## Tabulated band gap and formation energy for crystals that contain oxygen

The following table gives the calculated band gap and formation energy of 11 crystals that contain oxygen. The calculations were carried out with PBEsol in Quantum ESPRESSO.

| crystal | structure | band gap (eV) | formation energy (eV/atom) |
|---|---|---|---|
| Bi4BrNO4 | C2/m | 0.482 | -0.761 |
| MgHg3O4 | Amm2 | 0.000 | -0.794 |
| Ba3Ti2SnO9 | P4/mmm | 1.825 | -2.910 |
| ZnCdGe4O10 | Amm2 | 1.315 | -1.538 |
| SrLi2Nb2O7 | Cmcm | 1.793 | -2.775 |
| BaHf3O6 | R32 | 0.000 | -3.000 |
| K2BrClO6 | Cm | 3.763 | -0.772 |
| KBe2BO3F2 | R-3c | 6.216 | -2.889 |
| TaVO4 | P2_1/c | 0.000 | -2.672 |
| NbSnPb2O6 | P4mm | 0.000 | -1.737 |
| Au2MoO4 | spinel | 0.322 | -0.685 |

The highest formation energy in the table is found for Au2MoO4 (-0.685 eV/atom), and the lowest formation energy for BaHf3O6 (-3.000 eV/atom). Within this set of crystals, the band gap shows no evident dependence on the formation energy. A nearly equal formation energy is found for Ba3Ti2SnO9 (-2.910 eV/atom) and KBe2BO3F2 (-2.889 eV/atom), whereas the band gap is 1.825 eV for the former and 6.216 eV for the latter.

Compared with measurement, band gaps from PBEsol are usually too small.